# Calculated lattice parameter c, Fermi velocity and mean nearest-neighbour distance of crystals with the wurtzite structure

Below are calculated values of the lattice parameter c, Fermi velocity and mean nearest-neighbour distance for 11 crystals with the wurtzite structure. The method is PBE, and the program is GPAW 26.7.0.

| crystal | c (Å) | mean Fermi velocity (×10⁵ m/s) | mean nearest-neighbour distance (Å) |
|---|---|---|---|
| GaSi | 7.2335 | 8.297 | 2.4184 |
| CuSe | 6.6459 | 4.462 | 2.3829 |
| PdS | 6.8956 | 4.120 | 2.3511 |
| HfN | 5.6761 | 3.876 | 2.1300 |
| WAs | 8.8523 | 3.325 | 2.5553 |
| NiSe | 6.5381 | 3.304 | 2.3139 |
| NbN | 5.9955 | 3.217 | 1.9785 |
| TaN | 6.1126 | 3.083 | 1.9811 |
| PdO | 6.6488 | 2.817 | 1.9804 |
| NbP | 7.6597 | 2.545 | 2.4161 |
| NbAs | 8.3356 | 1.970 | 2.5260 |

The table shows a link between the two properties. A larger mean nearest-neighbour distance mostly comes with a larger lattice parameter c. Compare HfN with PdO. The mean nearest-neighbour distance is larger for HfN (2.1300 Å) than for PdO (1.9804 Å). Still, the lattice parameter c of HfN is smaller, at 5.6761 Å against 6.6488 Å. Consider NbN 1.9785 Å, NbP 2.4161 Å, NbAs 2.5260 Å. Only one element changes, going down its group. The mean nearest-neighbour distance grows each time.